Worked example: mean nearest-neighbour distance and band gap of crystals of space group I-42m

Using PBE as implemented in GPAW 26.7.0, the mean nearest-neighbour distance and band gap were calculated for 12 crystals of space group I-42m. The results are shown below.

| crystal | mean nearest-neighbour distance (Å) | band gap (eV) |
|---|---|---|
| Ba4H3Cl4F | 2.8691 | 3.769 |
| Zr2HfTiSe8 | 2.5846 | 0.289 |
| K3PS4 | 2.4799 | 2.544 |
| SiGe7 | 2.4600 | 0.000 |
| Zr2HfTiS8 | 2.4495 | 0.715 |
| Ga2NiSe4 | 2.4000 | 0.000 |
| Li3PSe4 | 2.3697 | 1.867 |
| AlGaAg2S4 | 2.3671 | 0.908 |
| NaLaZr2O6 | 2.1900 | 3.674 |
| BaCaTa2O6 | 2.1845 | 0.000 |
| Zr2HfTiO8 | 1.9868 | 3.406 |
| InAgSi2O6 | 1.9343 | 0.230 |

Knowing the mean nearest-neighbour distance of a crystal here tells us little about its band gap. The mean nearest-neighbour distance increases steadily down the group: Zr2HfTiO8 1.9868 Å, Zr2HfTiS8 2.4495 Å, Zr2HfTiSe8 2.5846 Å.